The density of states near the Fermi level and minimum optical phonon frequency shown for the following 15 crystals that contain iron were obtained by calculation, with r2SCAN as the method and the unnamed code as the code.

```
crystal,DOS within 0.2 eV of the Fermi level (states/eV per atom),min. optical phonon at Γ (cm⁻¹)
LaFeSi (P4/nmm),0.91,95.04
Zr2Fe (I4/mcm),0.87,78.06
FeS (NiAs type),0.81,36.47
Fe2PdPt5 (I4/mmm),0.70,46.46
FePt (P4/mmm),0.61,162.47
BaFe2As2 (I4/mmm),0.61,92.09
ThFe2Si2 (I4/mmm),0.60,129.92
FePt2 (I4/mmm),0.57,82.40
Fe2CoPt5 (I4/mmm),0.48,58.12
InFeAsN (P3m1),0.48,27.78
LiFeP (P4/nmm),0.48,246.63
FeSn (P6/mmm),0.48,84.06
Fe6Ge2C (P-62m),0.42,75.18
CaFe2P2 (I4/mmm),0.36,190.49
MnFeF6 (R-3),0.24,-403.12
```

At 0.91 states/eV per atom, the density of states near the Fermi level of LaFeSi is the highest in the set. At the other end is MnFeF6, with 0.24 states/eV per atom. There is no clear connection between the minimum optical phonon frequency and the density of states near the Fermi level of these crystals.

In this table, a negative phonon frequency stands for an imaginary frequency. It means that the structure is not stable in this form.